# Results for crystals of space group I-4m2 that contain arsenic: elastic constant C44 and bulk modulus

For 8 crystals of space group I-4m2 that contain arsenic, the elastic constant C44 and bulk modulus were calculated with PBEsol, using VASP. The results are given in the table below. Unlike the other columns, the mean atomic mass is not calculated but taken from the formula.

```
crystal     C44 (GPa)  bulk modulus (GPa)  mean atomic mass (u)
Ga3Sb2As         41.4                  56                 87.94
In3As2P          37.2                  59                 87.55
Al2GaBiAs2       39.2                  59                 80.42
Al2AgAsSe2       25.9                  65                 65.78
Al5SbAs2P2       49.1                  73                 46.85
Ga3As2P          58.7                  74                 65.00
Al3As2P          53.7                  77                 43.63
Al2InAsN2        73.4                 121                 45.29
```

Crystals with a higher elastic constant C44 tend to have a higher bulk modulus as well. An exception is found in Ga3Sb2As and Al2AgAsSe2: although the elastic constant C44 of Ga3Sb2As is higher (41.4 GPa against 25.9 GPa), its bulk modulus is lower than that of Al2AgAsSe2 (56 GPa against 65 GPa).

The highest elastic constant C44 in the table belongs to Al2InAsN2, at 73.4 GPa, and the lowest to Al2AgAsSe2, at 25.9 GPa. For Al3As2P 53.7 GPa, Ga3As2P 58.7 GPa, In3As2P 37.2 GPa, where one element is replaced by the next one down its group, the elastic constant C44 does not follow a single direction.